Computed effective hole mass, lattice parameter a and minimum direct gap for a set of crystals of space group P-31m

The table below lists the effective hole mass, lattice parameter a and minimum direct gap of 7 crystals of space group P-31m. All values were calculated with rev-vdW-DF2 in VASP 6.6.1.

```
crystal	hole mass (mₑ)	a (Å)	minimum direct gap (eV)
AlSnTe3	0.5	7.165	0.57
TiPt2S6	0.5	6.030	0.70
ScSiTe3	0.3	7.022	0.86
AlGeTe3	0.3	6.968	0.98
ZrSnCl6	0.8	6.261	2.45
ZrGeCl6	0.9	6.222	2.51
CaSb2O6	3.2	5.302	2.95
```

A larger effective hole mass mostly goes with a smaller lattice parameter a in this table, but not in every case. An exception to this tendency is formed by AlSnTe3 and AlGeTe3. The effective hole mass of AlSnTe3 is larger (0.5 mₑ against 0.3 mₑ), yet its lattice parameter a (7.165 Å) is larger than that of AlGeTe3 (6.968 Å). The largest lattice parameter a in the table is found for AlSnTe3 (7.165 Å), and the smallest lattice parameter a for CaSb2O6 (5.302 Å). When the mean lattice parameter a is taken separately, 7.052 Å is obtained for the 3 crystals that contain tellurium and 5.954 Å for the others.